Below are 9 films that contain palladium. For each one, VASP calculations at the LDA level give the work function and density of states near the Fermi level shown. The crystal structures were relaxed with PBEsol before these calculations.

| crystal | crystal structure | film | work function (eV) | DOS within 0.2 eV of the Fermi level (states/eV per atom) |
|---|---|---|---|---|
| MgPd3(111) | Cu3Au type | 9.0 Å | 4.9 | 0.927 |
| HfAlPd(110) | half-Heusler | 8.7 Å | 4.2 | 1.071 |
| Pd3PtTe4(10-10) | – | 7 Å, Te at the surface | 4.9 | 0.493 |
| Pd3PtTe2Se2(10-10) | – | 7 Å, Se at the surface | 5.5 | 0.666 |
| Al2Ga2PdGe(11-20) | R3m | 8.6 Å | 4.7 | 0.335 |
| PdF2(100) | P4_2/mnm | 12.0 Å | 7.1 | 0.743 |
| Al6Ni5Pd(001) | C2/m | 18.4 Å | 4.9 | 0.441 |
| Mn5Pd3Pt2Ge5(10-10) | – | 10 Å, Pt at the surface | 5.0 | 0.563 |
| NiPdSi2(010) | P2_1/m | 10.2 Å | 5.0 | 0.376 |

The density of states near the Fermi level goes up and down with no clear dependence on the work function. Of all entries, HfAlPd(110) shows the highest density of states near the Fermi level (1.071 states/eV per atom) and Al2Ga2PdGe(11-20) the lowest (0.335 states/eV per atom).